Calculated values of formation energy, density and lattice parameter a for crystals of the NiAs type

The following table collects the calculated formation energy, density and lattice parameter a of 9 crystals of the NiAs type. The calculations were carried out in Quantum ESPRESSO at the PBE+D3(BJ) level.

\begin{tabular}{lrrr}
\hline
crystal & formation energy (eV/atom) & density (g/cm³) & a (Å) \\
\hline
AuHg & 0.0443 & 14.6 & 4.3737 \\
CdAu & -0.0915 & 11.7 & 4.3077 \\
InSe & -0.4265 & 6.4 & 3.9877 \\
HgS & -0.0377 & 9.1 & 3.8392 \\
CuSe & -0.0548 & 7.2 & 3.8091 \\
BaO & -2.5746 & 6.2 & 3.7901 \\
GaSe & -0.3853 & 6.0 & 3.7681 \\
PbO & -0.9137 & 10.6 & 3.5787 \\
SrO & -2.7670 & 5.1 & 3.5363 \\
\hline
\end{tabular}

With respect to the lattice parameter a, the extremes are AuHg at 4.3737 Å and SrO at 3.5363 Å. Crystals with a larger lattice parameter a tend to have a higher formation energy as well. The tendency does not hold for CdAu and HgS. With a lattice parameter a of 4.3077 Å, CdAu exceeds HgS (3.8392 Å), but the formation energy of CdAu, -0.0915 eV/atom, is lower than that of HgS, -0.0377 eV/atom. Although the lattice parameter a of CuSe (3.8091 Å) is close to that of BaO (3.7901 Å), their formation energy differs markedly: -0.0548 eV/atom against -2.5746 eV/atom. The 3 crystals that contain oxygen have a mean lattice parameter a of 3.6350 Å. For the remaining crystals the mean is 4.0142 Å.